This memo covers 18 nitrogen-doped crystals that contain oxygen. Their gap between filled and empty levels, maximum atomic spin moment, distance to the site's neighbours and substitution energy were calculated with the unnamed code using r2SCAN, and the results are tabulated below.

```
crystal    crystal structure                     defect  gap between filled and empty levels (eV)  max. spin moment of an atom (μB)  mean distance to neighbours (Å)  substitution energy (eV)
SrRuTeO6                P312  N-doped, cell of 27 atoms                                       0.4                               1.4                             1.93                      3.40
MgCr2O4             I4_1/amd  N-doped, cell of 28 atoms                                       0.5                               2.4                             1.96                      4.22
MgZn2O3                 Pmm2  N-doped, cell of 48 atoms                                       0.9                               0.6                             2.01                      5.33
BaGeB2O6                 R-3  N-doped, cell of 40 atoms                                       2.2                               0.5                             1.43                      4.81
Ca3SiO5                  R3m  N-doped, cell of 27 atoms                                       0.0                               0.5                             1.74                      5.77
ThO2                fluorite  N-doped, cell of 24 atoms                                       0.0                               0.6                             2.44                      6.08
MgVO3                   Cmcm  N-doped, cell of 40 atoms                                       0.9                               0.8                             1.59                      3.55
TiNiO3                   R-3  N-doped, cell of 40 atoms                                       0.4                               1.7                             1.98                      4.46
Ba2LaRuO6                R-3  N-doped, cell of 30 atoms                                       0.4                               1.8                             1.67                      4.21
CuPb2TeO6               I4/m  N-doped, cell of 50 atoms                                       0.0                               0.7                             1.99                      4.70
SnO2                P4_2/mnm  N-doped, cell of 48 atoms                                       1.8                               0.7                             2.11                      4.59
Ga2O3                   C2/m  N-doped, cell of 30 atoms                                       2.1                               0.6                             1.94                      4.62
TaNbO5                    Pm  N-doped, cell of 28 atoms                                       1.3                               0.6                             1.99                      5.30
Sr2TaGaO6               I4/m  N-doped, cell of 30 atoms                                       0.6                               0.6                             2.02                      5.29
Y2TaNbO8                  C2  N-doped, cell of 24 atoms                                       1.2                               0.6                             1.98                      5.38
Ba2ZrTiO6              Fm-3m  N-doped, cell of 40 atoms                                       0.0                               0.6                             2.08                      5.67
ZrTiO4                Pmc2_1  N-doped, cell of 24 atoms                                       1.1                               0.6                             2.08                      5.64
Sc2O3                   R-3c  N-doped, cell of 40 atoms                                       1.5                               0.7                             2.18                      5.60
```

On the whole, crystals with a higher substitution energy have a smaller maximum atomic spin moment. This does not hold for every pair. N-doped Sc2O3 has the higher substitution energy (5.60 eV against 4.62 eV for N-doped Ga2O3), yet its maximum atomic spin moment is larger: 0.7 μB against 0.6 μB.